Here we have 10 crystals of space group I4_1/amd that contain nitrogen. For each one the table gives the maximum zone-centre phonon frequency without LO shift, lattice parameter a and minimum optical phonon frequency. These are calculated values, from PET-OMat-S runs in UPET.

| crystal | max. phonon at Γ, no LO shift (cm⁻¹) | a (Å) | min. optical phonon at Γ (cm⁻¹) |
|---|---|---|---|
| Ti2N | 615.3 | 4.1476 | 206 |
| Al2N | 692.4 | 4.2508 | 242 |
| W2N | 509.7 | 4.2609 | 101 |
| HfZnN2 | 562.7 | 4.3588 | -80 |
| HfNiN2 | 530.2 | 4.4118 | 102 |
| MgHfN2 | 550.6 | 4.4329 | 131 |
| HfCdN2 | 519.2 | 4.5450 | -62 |
| LuAlN2 | 628.7 | 4.5960 | -240 |
| YAlN2 | 630.1 | 4.7279 | -290 |
| YScN2 | 470.6 | 4.7390 | -42 |

The lattice parameter a and the minimum optical phonon frequency tend to move in opposite directions in this table. A crystal with a larger lattice parameter a will most often have a lower minimum optical phonon frequency. A few may break the pattern. Here is a case that breaks the rule. MgHfN2 has a lattice parameter a of 4.4329 Å, W2N one of 4.2609 Å. So the lattice parameter a is larger for MgHfN2. Its minimum optical phonon frequency is 131 cm⁻¹, though, and that is higher than 101 cm⁻¹ for W2N. In this set, Al2N has the highest minimum optical phonon frequency: 242 cm⁻¹. YAlN2 lies at the other end, with -290 cm⁻¹. Read the minus signs in this table with care. Each negative phonon frequency marks an imaginary frequency. So the structure, in this form, is not stable.